Calculations with PBEsol, run in the unnamed code, supplied the longitudinal speed of sound and bulk modulus of the 18 crystals that contain hafnium collected in the table below. These calculations say nothing about whether each crystal can be made in practice, and a few of them have so far existed only on paper.

```
crystal            longitudinal speed of sound (km/s)  bulk modulus (GPa)
NaHf2BiO6 (R3)                                  5.019                 123
Hf3AlC (Cmcm)                                   5.057                 149
HfTi3Al2C2 (P3m1)                               7.156                 143
Hf3NbN4 (Pmmm)                                  6.367                 292
HfRuWC (P-6m2)                                  5.411                 265
Mg2HfGeSe6 (R3)                                 4.003                  62
ZrHfTi2N4 (Pmm2)                                7.600                 276
HfZn3AlGa2 (C2/m)                               4.651                  89
YHfC2 (R-3m)                                    6.214                 183
HfTi2NiSi4 (Pm)                                 5.803                 134
Ca3Zr2HfN6 (C2/m)                               7.668                 177
HfTi2TaN4 (Pmm2)                                7.021                 301
HfTiPb2O6 (P4mm)                                4.552                 124
HfTiSe4 (P2_1)                                  3.641                  54
ZrHf2N (Cmmm)                                   4.651                 145
HfV3CN3 (P4mm)                                  7.744                 286
Hf2SnO6 (C2)                                    1.792                   4
HfTiN2 (P4/mmm)                                 7.216                 285
```

The highest bulk modulus in the table belongs to HfTi2TaN4, at 301 GPa, while Hf2SnO6 sits at the other end with 4 GPa. There is a general trend linking the two properties. Crystals whose longitudinal speed of sound is higher mostly have a bulk modulus that is higher too. Not every crystal follows suit. Although HfTi3Al2C2 exceeds HfRuWC in longitudinal speed of sound, with 7.156 km/s against 5.411 km/s, its bulk modulus of 143 GPa is lower than that of HfRuWC, which is 265 GPa. With a longitudinal speed of sound of 7.156 km/s for HfTi3Al2C2 and 7.216 km/s for HfTiN2, the two crystals are nearly matched, but their bulk modulus is not, at 143 GPa and 285 GPa.